### Calculated density and volume per atom of crystals that contain sulfur

Listed are 9 crystals that contain sulfur together with their density and volume per atom. The numbers come from calculations with PBEsol, run in VASP 6.6.1. Keep in mind that the mean atomic mass is simply worked out from the formula and is not an output of the calculations.

```
crystal,structure,mean atomic mass (u),density (g/cm³),volume per atom (Å³)
Li2ScInS4,P222_1,38,2.798,22.4
Cu3PS4,Pmn2_1,44,4.334,16.8
NiS,P6_3/mmc,45,5.088,14.8
Ca2SeS,R-3m,48,3.328,23.8
CdCu2GeS4,I-42m,55,4.716,19.4
CsNbS3,Amm2,64,3.850,27.8
CaSn3S4,Pm-3m,66,4.643,23.4
ScAgTeS,I2_12_12_1,78,4.735,27.4
MgHg5Se3S3,P3m1,113,7.048,26.7
```

Crystals with a higher mean atomic mass tend to have a larger volume per atom as well, though the trend has exceptions. NiS runs against this trend. Its mean atomic mass is higher than that of Li2ScInS4 (45 u against 38 u), yet its volume per atom is smaller (14.8 Å³ against 22.4 Å³). Of all entries, CsNbS3 has the largest volume per atom (27.8 Å³) and NiS has the smallest volume per atom (14.8 Å³).